Calculations with r2SCAN in the unnamed code provided the density and volume per atom of 14 crystals that contain aluminium, which are presented in the following table. The mean atomic mass requires no calculation of the kind reported here, since it is fixed by the chemical formula.

<table>
<tr><th>crystal</th><th>density (g/cm³)</th><th>mean atomic mass (u)</th><th>volume per atom (Å³)</th></tr>
<tr><td>AlRe2 (I4/mmm)</td><td>15.57</td><td>133</td><td>14.2</td></tr>
<tr><td>AlGa2InSbAs3 (Pm)</td><td>5.09</td><td>78</td><td>25.6</td></tr>
<tr><td>TiAlAg2 (Cmcm)</td><td>7.27</td><td>73</td><td>16.6</td></tr>
<tr><td>Al4RuOs (P2_1/c)</td><td>7.95</td><td>67</td><td>13.9</td></tr>
<tr><td>Al4RhRu3 (Im-3m)</td><td>8.06</td><td>64</td><td>13.2</td></tr>
<tr><td>Al3InAs4 (I-42m)</td><td>4.26</td><td>62</td><td>24.1</td></tr>
<tr><td>NbAl (P4/mmm)</td><td>5.95</td><td>60</td><td>16.7</td></tr>
<tr><td>AlGaAg2S4 (P3m1)</td><td>4.91</td><td>55</td><td>18.6</td></tr>
<tr><td>Al10WMo (P312)</td><td>5.03</td><td>46</td><td>15.1</td></tr>
<tr><td>Ti4Al3 (P6/mmm)</td><td>4.00</td><td>39</td><td>16.2</td></tr>
<tr><td>Al4CoNi (P4/mmm)</td><td>4.20</td><td>38</td><td>14.9</td></tr>
<tr><td>AlAsPN (Pmm2)</td><td>3.90</td><td>37</td><td>15.7</td></tr>
<tr><td>ScTi3Al12 (P4mm)</td><td>3.33</td><td>32</td><td>16.0</td></tr>
<tr><td>Al3O4 (Imma)</td><td>3.61</td><td>21</td><td>9.5</td></tr>
</table>

Of all entries, AlGa2InSbAs3 has the largest volume per atom and Al3O4 the smallest volume per atom, at 25.6 Å³ and 9.5 Å³ respectively. The data do not indicate a systematic dependence of the mean atomic mass on the volume per atom. The mean volume per atom is 21.8 Å³ for the 3 entries that contain arsenic and 15.0 Å³ for all other entries.